Crystals of space group R-3m: calculated mean nearest-neighbour distance, elastic constant C44 and transverse speed of sound

We collect here the mean nearest-neighbour distance, elastic constant C44 and transverse speed of sound of 9 crystals of space group R-3m. Each value was computed with PET-OMat-S using UPET 0.3.1.

| crystal | mean nearest-neighbour distance (Å) | C44 (GPa) | transverse speed of sound (km/s) |
|---|---|---|---|
| MnNi2Pt | 2.522 | 60.3 | 2.43 |
| FeCo2Ni | 2.493 | 40.8 | 2.51 |
| Ta2Mo3 | 2.750 | 103.7 | 2.61 |
| MnW3 | 2.697 | 113.7 | 2.67 |
| GaInN2 | 2.215 | 89.6 | 2.92 |
| TaCrN2 | 2.106 | 151.3 | 3.13 |
| TiNb6N7 | 2.200 | 151.8 | 3.26 |
| Li2Cr3SeO8 | 1.971 | 68.0 | 4.07 |
| MgSnN2 | 2.248 | 89.9 | 4.21 |

The data show a tendency for the transverse speed of sound and the mean nearest-neighbour distance to move in opposite directions. A crystal with a higher transverse speed of sound mostly has a smaller mean nearest-neighbour distance. One exception concerns MgSnN2 and TaCrN2. Of the two, MgSnN2 has the higher transverse speed of sound, at 4.21 km/s compared with 3.13 km/s. Its mean nearest-neighbour distance of 2.248 Å is nevertheless larger than the 2.106 Å found for TaCrN2. At 2.750 Å, the mean nearest-neighbour distance of Ta2Mo3 is the largest in the set. At 1.971 Å, that of Li2Cr3SeO8 is the smallest.